**Calculated densities of states near the Fermi level for crystals that contain calcium**

The table gives calculated values of the densities of states near the Fermi level for 19 crystals that contain calcium. The calculations were done in GPAW 26.7.0 with LDA. A separate method, PBEsol, was used to relax the crystal structures before these calculations were made. The mean atomic mass does not come from the calculations, since it is fixed by the chemical formula.

```
crystal              mean atomic mass (u)  DOS within 0.2 eV of the Fermi level (states/eV per atom)
CaLi2 (Imma)                           18                                                      0.698
CaAl2 (cubic Laves)                    31                                                      0.477
SrCaNb2O6 (Fm-3m)                      41                                                      0.243
CaLiGa2 (F-43m)                        47                                                      0.486
BaCaSi4 (P2/m)                         48                                                      0.229
CaZn2AsP (P2/m)                        55                                                      0.257
CaZn2 (Imma)                           57                                                      0.527
CaGa2 (Imma)                           60                                                      0.318
CaCd2S3 (Cmmm)                         60                                                      0.197
CaLiIn2 (F-43m)                        69                                                      0.556
CaLiSn2 (F-43m)                        71                                                      0.458
Ca3BiP (Pmm2)                          72                                                      0.367
CaSn (Cmcm)                            79                                                      0.500
CaZn2BiP (Pmmm)                        82                                                      0.205
CaZn2Sb2 (P-3m1)                       83                                                      0.047
CaCd2 (Imma)                           88                                                      0.621
CaTiCd4Sb4 (P2/m)                     102                                                      0.495
CaLiTl2 (F-43m)                       114                                                      0.575
CaZrPd4Bi2 (R-3m)                     122                                                      0.255
```

Among these crystals, the density of states near the Fermi level is highest for CaLi2 (0.698 states/eV per atom) and lowest for CaZn2Sb2 (0.047 states/eV per atom). The density of states near the Fermi level and the mean atomic mass do not seem to be related in any clear way for these crystals.